# Band gap and density for a set of crystals of space group Amm2 that contain arsenic

Here are the band gap and density I calculated for 6 crystals of space group Amm2 that contain arsenic, using LDA as implemented in Quantum ESPRESSO.

| crystal | band gap (eV) | density (g/cm³) |
|---|---|---|
| Ga4AsP3 | 1.2 | 4.596 |
| In4AsP3 | 0.3 | 5.138 |
| Al4AsP3 | 1.2 | 2.779 |
| Al4SbAs3 | 0.7 | 3.960 |
| Ga4SbAs3 | 0.0 | 5.527 |
| La2Pd4AsP3 | 0.0 | 8.373 |

The band gap and the density broadly run against each other here, so that a larger band gap usually comes with a lower density. An example that does not follow the pattern is Ga4AsP3, whose band gap of 1.2 eV exceeds the 0.7 eV of Al4SbAs3, while the density of Ga4AsP3 (4.596 g/cm³) is higher than that of Al4SbAs3 (3.960 g/cm³).